Listed here are 6 crystals of space group Cmm2 that contain oxygen with their lattice parameter a, effective electron mass, lattice parameter b and effective hole mass, as calculated with LDA in GPAW.

| crystal | a (Å) | electron mass (mₑ) | b (Å) | hole mass (mₑ) |
|---|---|---|---|---|
| SiGe2SnO8 | 6.19 | 0.3 | 6.2917 | 1.312 |
| HfSiGe2O8 | 6.22 | 0.4 | 6.3463 | 1.555 |
| SiGeSn2O8 | 6.34 | 0.3 | 6.3544 | 1.425 |
| TiGeSn2O8 | 6.49 | 0.9 | 6.4931 | 1.473 |
| HfGeSn2O8 | 6.57 | 0.3 | 6.6027 | 1.536 |
| ZrGeSn2O8 | 6.57 | 0.3 | 6.6138 | 1.549 |

Averaged over the 3 crystals that contain silicon, the lattice parameter a comes to 6.25 Å, against 6.54 Å for the rest. Where one crystal has a larger lattice parameter a than another, its lattice parameter b is usually larger too.